### Table of maximum atomic spin moments for crystals that contain tungsten

For 15 crystals that contain tungsten I calculated the maximum atomic spin moments with PBEsol, using Quantum ESPRESSO, and collected the results below. The crystal structures were relaxed with PBE beforehand. Mean atomic mass comes from the formula alone, not from the calculations.

```
crystal,mean atomic mass (u),max. spin moment of an atom (μB)
Au6Pt6WMo3 (I4mm),176.5,1.96
CrWSb2 (P-3m1),119.8,2.98
VWSb2 (P-3m1),119.6,1.51
CrW3N4 (P3m1),82.4,1.47
HfCrWC3 (P3m1),75.1,1.68
BaSrCuWO6 (I-4),56.8,0.49
Sr2CuWO6 (I4/m),51.9,0.50
NiWO4 (P2/c),51.1,1.53
VWO4 (Cmmm),49.8,1.36
Nb2VWO8 (Pmmm),45.7,1.33
NbV2WO8 (Pmmm),42.2,1.39
V3WO8 (Pmmm),38.7,1.21
TiV2WO8 (Pm),38.5,1.20
Ti2VWO8 (Pmmm),38.2,1.03
Ti3WO8 (Cmmm),38.0,0.01
```

Maximum atomic spin moment and mean atomic mass tend to move together here. The crystals with a larger maximum atomic spin moment mostly show a higher mean atomic mass. NbV2WO8 and BaSrCuWO6 go against this. NbV2WO8 has the larger maximum atomic spin moment of the two (1.39 μB against 0.49 μB), yet its mean atomic mass is lower: 42.2 u against 56.8 u.